# Results for films that contain ruthenium: density of states near the Fermi level and work function

The table lists the density of states near the Fermi level and work function of 9 films that contain ruthenium. All values were calculated with PBE in CP2K 2026.2. The crystal structures had been relaxed with PBEsol before these calculations.

```
crystal        crystal structure    film  DOS within 0.2 eV of the Fermi level (states/eV per atom)  work function (eV)
RuGeO4(010)                 Cmmm  12.7 Å                                                        0.5               6.276
RuO2(100)                 rutile   8.9 Å                                                        0.6               5.621
Al2NiRu(110)              P4/mmm  10.5 Å                                                        0.5               4.933
Al3NiRu2(010)               Cmmm   6.2 Å                                                        0.6               4.857
NiRu(10-10)                 R-3m   3.7 Å                                                        2.0               4.681
PtRu3(100)                  Imm2   4.1 Å                                                        1.6               4.636
TiAlNiRu(110)               P4mm  10.7 Å                                                        0.4               4.608
TiRu2(001)              I4_1/amd  17.6 Å                                                        1.2               4.527
NbAl2Ru(100)               I-4m2   7.9 Å                                                        0.4               4.419
```

The work functions and the densities of states near the Fermi level of these crystals appear unrelated.